Fermi velocity and density of states near the Fermi level for a set of crystals of space group P4/mmm

Below are Fermi velocity and density of states near the Fermi level for 16 crystals of space group P4/mmm, as obtained from calculations with MS2 in GPAW 26.7.0. The geometries were taken from a previous relaxation with PBE. Unlike the other columns, the mean atomic mass does not come from the calculations but from the formula.

| crystal | mean atomic mass (u) | mean Fermi velocity (×10⁵ m/s) | DOS within 0.2 eV of the Fermi level (states/eV per atom) |
|---|---|---|---|
| CaCuO2 | 34 | 6.91 | 0.2 |
| Al2NiCu | 44 | 8.90 | 0.2 |
| Ti2AlCo | 45 | 2.49 | 0.9 |
| LiInO | 46 | 7.61 | 0.2 |
| Al2CuRu | 55 | 6.74 | 0.3 |
| Al2CuRh | 55 | 7.29 | 0.3 |
| Ti2AlRu | 56 | 2.32 | 0.9 |
| Ti2AlRh | 56 | 3.05 | 1.0 |
| Ti2AlAg | 58 | 2.94 | 1.0 |
| CaCuSe2 | 65 | 7.71 | 0.3 |
| Zn2CuAg | 76 | 11.98 | 0.3 |
| NiRuGe2 | 76 | 4.43 | 0.5 |
| Al2CuIr | 77 | 7.16 | 0.3 |
| CuRu | 82 | 3.81 | 1.3 |
| Co2AgIr | 104 | 4.15 | 0.7 |
| CuAgAu2 | 141 | 10.63 | 0.3 |

Zn2CuAg has the highest Fermi velocity, at 11.98 ×10⁵ m/s. Ti2AlRu has the lowest, at 2.32 ×10⁵ m/s. A higher Fermi velocity mostly goes with a lower density of states near the Fermi level in this table. Zn2CuAg and CaCuO2 do not follow this tendency. Zn2CuAg has the higher Fermi velocity (11.98 ×10⁵ m/s against 6.91 ×10⁵ m/s), but its density of states near the Fermi level is higher (0.3 states/eV per atom against 0.2 states/eV per atom).